The table lists the distance to the site's neighbours, substitution energy and change in volume per atom of 19 point defects in crystals that contain molybdenum, calculated with PET-OMat-S in UPET.

| crystal | crystal structure | defect | mean distance to neighbours (Å) | substitution energy (eV) | change in volume (%) |
|---|---|---|---|---|---|
| AlMoSi | P3_212 | Sn-doped, cell of 27 atoms | 2.76 | 1.341 | 1.825 |
| TaMo | Cmmm | Nb-doped, cell of 32 atoms | 2.80 | 0.071 | 0.007 |
| Re2MoSe4 | P1 | W-doped, cell of 28 atoms | 2.64 | −0.218 | 0.055 |
| NiMoP | P-62m | Pt-doped, cell of 27 atoms | 2.67 | 0.785 | 2.122 |
| TiNb2MoSi8 | C222 | Ga-doped, cell of 24 atoms | 2.86 | 0.433 | 0.828 |
| ZrMo2 | cubic Laves | Ni-doped, cell of 24 atoms | 2.66 | −0.080 | −1.335 |
| WMo2 | C2/m | Nb-doped, cell of 36 atoms | 2.77 | −0.279 | 0.389 |
| Al10WMo | P312 | Cd-doped, cell of 48 atoms | 2.84 | 1.380 | 0.878 |
| Mo3B2 | P4/mbm | Cr-doped, cell of 30 atoms | 2.59 | −0.251 | −1.230 |
| Re3MoTe4S4 | R3m | P-doped, cell of 24 atoms | 2.38 | 0.756 | 0.056 |
| TaNbMoP3 | R3 | Te-doped, cell of 24 atoms | 2.67 | 2.552 | 2.771 |
| NbAl10Mo | R-3 | Sn-doped, cell of 48 atoms | 2.90 | 1.017 | 1.470 |
| WMoSi4 | Imma | Ga-doped, cell of 36 atoms | 2.66 | 0.610 | 0.493 |
| TaCrMoC3 | P3m1 | N-doped, +1% biaxial strain in the (0001) plane, cell of 24 atoms | 2.25 | −1.080 | 1.303 |
| TiAl2Mo3C2 | P3m1 | N-doped, cell of 32 atoms | 2.10 | −0.987 | −0.266 |
| MoGe2 | I4/mmm | W-doped, cell of 27 atoms | 2.73 | 0.595 | 0.049 |
| TaWMo | I4mm | Nb-doped, cell of 27 atoms | 2.98 | 0.201 | 0.030 |
| MoN | P6_3/mmc | Ti-doped, −0.8% biaxial strain in the (0001) plane, cell of 32 atoms | 2.13 | −3.003 | −0.333 |
| TaW5Mo2 | Pm | Bi-doped, cell of 32 atoms | 2.85 | 3.533 | 1.332 |

As a rule, the substitution energy is higher where the change in volume per atom is larger. Against this, N-doped TaCrMoC3 has a larger change in volume per atom than W-doped MoGe2 (1.303 % against 0.049 %) but a lower substitution energy (−1.080 eV against 0.595 eV). Another exception concerns Nb-doped WMo2, whose change in volume per atom of 0.389 % is larger than the 0.007 % of Nb-doped TaMo, but whose substitution energy of −0.279 eV is lower than the 0.071 eV of Nb-doped TaMo. Mean change in volume per atom: 1.690 % for the 3 crystals that contain niobium, 0.336 % for the rest. The change in volume per atom is largest for Te-doped TaNbMoP3 and smallest for Ni-doped ZrMo2, at 2.771 % and −1.335 %. All defects are neutral. Their energies are for atoms exchanged with the pure elements.